The table below lists the density of states near the Fermi level and mean nearest-neighbour distance of 12 films that contain thorium, all calculated with PBEsol in the unnamed plane-wave code.

| crystal | crystal structure | film | DOS within 0.2 eV of the Fermi level (states/eV per atom) | mean nearest-neighbour distance (Å) |
|---|---|---|---|---|
| ThGaRh(10-10) | P-62m | 12.3 Å | 0.7 | 2.712 |
| Th3Na(111) | Cu3Au type | 5.7 Å | 1.8 | 3.317 |
| Th2CoPt(001) | – | 8 Å, Pt at the surface | 0.7 | 2.720 |
| ThCuAgGe2(100) | – | 8 Å, Ag at the surface | 0.6 | 2.585 |
| Th2Cu(101) | – | 9 Å, Cu at the surface | 1.4 | 2.873 |
| Th3Y2N5(001) | – | 13 Å, Y at the surface | 0.2 | 2.360 |
| Th4ZnAg(101) | – | 9 Å, Zn at the surface | 1.4 | 3.013 |
| ThPd2Si2(100) | – | 10 Å, Pd at the surface | 0.7 | 2.542 |
| ThN(001) | – | 13 Å, Th at the surface | 0.4 | 2.486 |
| ThCu2Ge2(100) | I4/mmm | 8.3 Å | 0.5 | 2.529 |
| ThCd2(11-20) | – | 8 Å, Th at the surface | 1.1 | 3.052 |
| Th2SiGe(010) | – | 12 Å, Th at the surface | 0.9 | 2.831 |

Crystals with a higher density of states near the Fermi level mostly have a larger mean nearest-neighbour distance as well. Compare Th2Cu(101) with ThCd2(11-20). The density of states near the Fermi level is higher for Th2Cu(101), 1.4 states/eV per atom against 1.1 states/eV per atom, and still the mean nearest-neighbour distance of Th2Cu(101) is smaller: 2.873 Å against 3.052 Å. The mean nearest-neighbour distance ranges from 2.360 Å for Th3Y2N5(001) up to 3.317 Å for Th3Na(111).